The following table gives formation energies for 7 crystals of space group P6_3/mmc. The values were obtained with RPA@r2SCAN, as implemented in VASP 6.6.1. The structures used here had been relaxed with r2SCAN+D3(BJ) in a previous step. The mean atomic mass is derived from the composition and does not depend on the calculations.

| crystal | formation energy (eV/atom) | mean atomic mass (u) |
|---|---|---|
| TaS2 | -1.25 | 81.7 |
| TiSe2 | -1.08 | 68.6 |
| MoS2 | -1.04 | 53.4 |
| MoSe2 | -0.75 | 84.6 |
| TiTe2 | -0.68 | 101.0 |
| WSe2 | -0.63 | 113.9 |
| CdSe | -0.63 | 95.7 |

The mean atomic mass and the formation energy tend to rise together: a higher mean atomic mass usually comes with a higher formation energy. TaS2 does not follow this tendency: its mean atomic mass is higher than that of MoS2 (81.7 u compared with 53.4 u), yet its formation energy is lower (-1.25 eV/atom compared with -1.04 eV/atom). Crystals that contain selenium, 4 in this table, reach a mean formation energy of -0.77 eV/atom. The remaining crystals have a mean of -0.99 eV/atom.